Let us work through a set of 7 films with (010) faces that contain oxygen. Their minimum direct gap and ionisation energy were calculated with CP2K at the PBE level and are listed below. A relaxation with LDA provided the crystal structures for these calculations.

| crystal | crystal structure | film | minimum direct gap (eV) | ionisation energy (eV) |
|---|---|---|---|---|
| TiSiO4(010) | Cmmm | 9.4 Å | 0.58 | 7.40 |
| TiZnMoO6(010) | Cm | 5.5 Å | 2.16 | 7.22 |
| NbAlO4(010) | Cmmm | 9.7 Å | 1.42 | 7.17 |
| TiO2(010) | Pbcn | 10.9 Å | 2.70 | 7.15 |
| ZrTi3O8(010) | Cmmm | 9.8 Å | 1.69 | 6.95 |
| MgZnO2(010) | Cm | 6.5 Å | 2.17 | 5.67 |
| Ta2O5(010) | Cmmm | 6.5 Å | 3.17 | 5.54 |

Here the two properties run against each other: where the ionisation energy is higher, the minimum direct gap is usually smaller. A departure from this is found for TiZnMoO6(010) and NbAlO4(010). Although the ionisation energy of TiZnMoO6(010) is higher (7.22 eV versus 7.17 eV), its minimum direct gap is larger (2.16 eV versus 1.42 eV).

If we sort by minimum direct gap, Ta2O5(010) comes out on top with 3.17 eV and TiSiO4(010) ends up last with 0.58 eV. The ionisation energy alone does not settle the minimum direct gap. For NbAlO4(010) and TiO2(010), the ionisation energy is 7.17 eV and 7.15 eV, nearly equal, but the minimum direct gap is 1.42 eV and 2.70 eV.